# Data brief on sheets that contain sulfur: mean nearest-neighbour distance and energy above the bulk

For 9 sheets that contain sulfur, I give the mean nearest-neighbour distance and energy above the bulk below. These are calculated values, obtained with r2SCAN+D3(BJ) as implemented in GPAW.

| crystal | form | mean nearest-neighbour distance (Å) | energy above the bulk (J/m²) |
|---|---|---|---|
| Ga4SeS3 | single layer | 2.3562 | 0.260 |
| ScAgP2S6 | single layer | 2.1636 | 0.291 |
| SnS2 | 3 layers | 2.5678 | 0.291 |
| Sc2Te2S | 2 layers | 2.7058 | 0.340 |
| Hf3TiS8 | 2 layers | 2.4935 | 0.364 |
| ZrPtSe2S2 | single layer | 2.4663 | 0.395 |
| Pt4Se7S | single layer | 2.4684 | 0.426 |
| NbWTe2S2 | single layer | 2.5226 | 0.525 |
| ZnIn2S4 | single layer | 2.4059 | 0.553 |

The energy above the bulk does not follow the mean nearest-neighbour distance in any clear way here. Of all entries, ZnIn2S4 shows the highest energy above the bulk, 0.553 J/m². At the other end is Ga4SeS3, with 0.260 J/m².